This page collects calculated work function and mean nearest-neighbour distance for 11 films with (010) faces. The calculations used PBE in VASP 6.6.1.

| crystal | crystal structure | film | work function (eV) | mean nearest-neighbour distance (Å) |
|---|---|---|---|---|
| ZrCS(010) | C2/m | 3.6 Å | 4.70 | 2.0162 |
| ZrTiC2(010) | Pmmn | 9.1 Å | 4.14 | 2.1993 |
| Zr2HfN3(010) | Pmmn | 6.9 Å | 2.19 | 2.2146 |
| RhSi(010) | – | 9 Å, Rh at the surface | 4.55 | 2.3888 |
| CoNi3Pd2(010) | Amm2 | 3.7 Å | 4.90 | 2.3889 |
| FeSb2(010) | Pnnm | 9.8 Å | 4.67 | 2.5626 |
| PdW2Si2Ge(010) | – | 8 Å, Pd at the surface | 4.36 | 2.6206 |
| GaAlSb2(010) | Cm | 8.4 Å | 4.41 | 2.7590 |
| CaCdSb4(010) | – | 9 Å, Cd at the surface | 4.22 | 2.9347 |
| InSb(010) | Pmmn | 6.0 Å | 4.41 | 3.1095 |
| Hg(010) | bcc | 14.1 Å | 4.14 | 3.3649 |

The mean nearest-neighbour distance ranges from 2.0162 Å for ZrCS(010) to 3.3649 Å for Hg(010). Knowing the mean nearest-neighbour distance tells little about the work function here. The mean nearest-neighbour distance of ZrTiC2(010) (2.1993 Å) is close to that of Zr2HfN3(010) (2.2146 Å). The work function, however, is 4.14 eV for ZrTiC2(010) and 2.19 eV for Zr2HfN3(010).